The following defect formation energy and maximum shift of a host atom of 10 point defects in crystals that contain lithium were calculated with MACE 0.3.16 at the MACE-MPA-0 level.

| crystal | crystal structure | defect | defect formation energy (eV) | max. shift of a host atom (Å) |
|---|---|---|---|---|
| LiMg | Amm2 | H interstitial, −1.5% biaxial strain in the (10-10) plane, cell of 33 atoms | -0.4 | 0.12 |
| SrLi4 | P6_3/mmc | H interstitial, cell of 31 atoms | -0.8 | 0.41 |
| LiAg2Sn | Heusler | Sn vacancy, cell of 31 atoms | 1.3 | 0.23 |
| LiGaSe2 | R3m | Se vacancy (next to 3 Ga and 1 Li), cell of 27 atoms | 2.7 | 2.45 |
| Sr2LiGe3 | Pnnm | Li-on-Ge antisite (4-fold site), cell of 48 atoms | 1.0 | 0.19 |
| LiCdPtSn | F-43m | Pt vacancy, cell of 31 atoms | 1.7 | 0.15 |
| Li2TaNbO6 | R3 | H interstitial, cell of 41 atoms | 0.2 | 0.34 |
| Li2O | R-3m | O vacancy, +1.6% biaxial strain in the (111) plane, cell of 23 atoms | 7.2 | 0.13 |
| LiFeP | P4/nmm | Fe-on-Li antisite, cell of 24 atoms | 1.5 | 0.13 |
| LiAuO | Cmme | Au vacancy, cell of 23 atoms | 0.5 | 0.38 |

Knowing the maximum shift of a host atom of a crystal here says little about its defect formation energy. The defect formation energy ranges from -0.8 eV for the H interstitial in SrLi4 to 7.2 eV for the O vacancy in Li2O.